For 10 crystals of space group P1 that contain germanium the table gives lattice parameter a and lattice parameter b, each value calculated at the PBE level with SIESTA.

```
crystal        a (Å)  b (Å)
Co2Ni2SiGe3     5.39   5.96
YInSiGeO7       4.86   5.63
Mg3CdSi2Ge2N8   5.22   5.50
Mg3Si2Ge2SnN8   5.36   5.51
Mg4SiGe2SnN8    5.27   5.62
Co2Ni2Si3Ge     5.31   5.91
SiGeC2O8        4.26   6.26
CaMgGe4O10      5.38   5.63
Mg3ZnSi2Ge2N8   5.15   5.44
MgSiGeSnN4      5.50   5.52
```

If you run down the column, MgSiGeSnN4 has the largest lattice parameter a at 5.50 Å, and SiGeC2O8 has the smallest at 4.26 Å. In this table the lattice parameter b and the lattice parameter a don't show any clear relation to each other. If you split the table, the 3 crystals that contain oxygen come to a mean lattice parameter a of 4.83 Å, and the rest to 5.31 Å.